## Progress table: formation energy, density and volume per atom of crystals that contain zirconium

This report covers 13 crystals that contain zirconium. For each of them I calculated the formation energy, density and volume per atom with PBEsol in Quantum ESPRESSO, and the table gives the values.

| crystal | structure | formation energy (eV/atom) | density (g/cm³) | volume per atom (Å³) |
|---|---|---|---|---|
| ZrTiIr4 | F-43m | -0.52 | 15.67 | 16.033 |
| ZrTaNbRu3 | P4mm | -0.36 | 11.59 | 15.954 |
| ZrHf4TiN4 | Pm | -1.61 | 11.36 | 13.293 |
| ZrHf2Ti2N5 | Imm2 | -1.93 | 9.53 | 10.699 |
| ZrNb2C3 | P-3m1 | -0.75 | 7.52 | 11.517 |
| Zr4HfO10 | I4/m | -3.52 | 7.21 | 10.792 |
| ZrSiGePbO8 | I-4 | -2.23 | 6.92 | 10.541 |
| Zr2TiN3 | P2_1/m | -1.93 | 6.85 | 10.999 |
| CaZr3Pb2O9 | Amm2 | -2.79 | 6.75 | 14.307 |
| ZrTiWSi6 | P2 | -0.57 | 6.32 | 14.358 |
| ZrVB4 | Immm | -0.84 | 5.73 | 8.957 |
| SrZrAl2O6 | R32 | -3.11 | 5.36 | 10.192 |
| ZrSi5Ge3C3 | P3m1 | 0.04 | 4.61 | 14.591 |

On the whole, a higher formation energy is mostly found in the crystals whose volume per atom is larger. I note an exception in CaZr3Pb2O9 compared with ZrVB4: its volume per atom is larger (14.307 Å³ versus 8.957 Å³), while its formation energy is lower (-2.79 eV/atom versus -0.84 eV/atom). ZrSi5Ge3C3 comes out with the highest formation energy in the table, 0.04 eV/atom, while the lowest formation energy, -3.52 eV/atom, belongs to Zr4HfO10.